**Calculated ionisation energy and band gap of films with (010) faces**

Each row of the table corresponds to one of 10 films with (010) faces and gives its ionisation energy and band gap. The values were calculated with r2SCAN using VASP. The crystal structures used here had already been relaxed with PBEsol before these calculations were run.

```
crystal         crystal structure    film  ionisation energy (eV)  band gap (eV)
AlH3(010)                    Pnnm  11.0 Å                     6.6           3.44
Rb4PdPtC4(010)               C2/m   8.0 Å                     2.5           0.89
TiO2(010)                    Pbca  13.8 Å                     8.2           2.69
TiSnO4(010)                  Cmmm  13.3 Å                     7.7           2.32
Al2AsP(010)                Pmc2_1   6.8 Å                     5.6           1.68
GeSnN2(010)                  Ima2   7.7 Å                     4.9           1.55
Sb4Te5Se(010)                  Cm   4.2 Å                     5.0           1.53
In2SbAs(010)                   Cm  20.1 Å                     4.9           0.65
NaBiS2(010)                  Fdd2   8.7 Å                     4.9           1.14
GeSnO4(010)                P2_1/c   9.8 Å                     8.0           1.71
```

The ionisation energy is highest for TiO2(010), with 8.2 eV, and lowest for Rb4PdPtC4(010), with 2.5 eV. Looking at the band gap and the ionisation energy side by side, the two tend to increase together: a larger band gap mostly comes with a higher ionisation energy. Set against GeSnO4(010), AlH3(010) breaks the pattern: with 3.44 eV its band gap is larger than the 1.71 eV of GeSnO4(010), but with 6.6 eV its ionisation energy is lower than the 8.0 eV of GeSnO4(010).